The table below gives the elastic constant C12, Grüneisen parameter and longitudinal speed of sound for 10 crystals of space group P6/mmm. All values were obtained from PBEsol calculations carried out in VASP 6.6.1.

| crystal | C12 (GPa) | Grüneisen parameter at 300 K | longitudinal speed of sound (km/s) |
|---|---|---|---|
| CaCu5 | 72 | 1.7 | 4.95 |
| Hf3NbB8 | 81 | 1.5 | 7.60 |
| CaPd5 | 94 | 1.8 | 4.91 |
| BaPd5 | 86 | 1.8 | 4.36 |
| Hf3TiB8 | 65 | 1.4 | 7.86 |
| SrPd5 | 88 | 1.9 | 4.64 |
| YSc3B8 | 50 | 1.2 | 10.33 |
| YCu5 | 90 | 1.8 | 4.96 |
| YRu3B2 | 192 | 2.0 | 6.66 |
| Sc3HfB8 | 53 | 1.3 | 9.51 |

A higher elastic constant C12 is, for most of the crystals, accompanied by a larger Grüneisen parameter. Comparing CaPd5 and SrPd5 shows a deviation from this behaviour, since CaPd5 combines a higher elastic constant C12 (94 GPa against 88 GPa) with a Grüneisen parameter that is smaller (1.8 against 1.9). Each step down the group in the series CaPd5 94 GPa, SrPd5 88 GPa, BaPd5 86 GPa is accompanied by a decrease in the elastic constant C12. Among the crystals considered, YRu3B2 has the highest elastic constant C12 (192 GPa), whereas YSc3B8 has the lowest elastic constant C12 (50 GPa).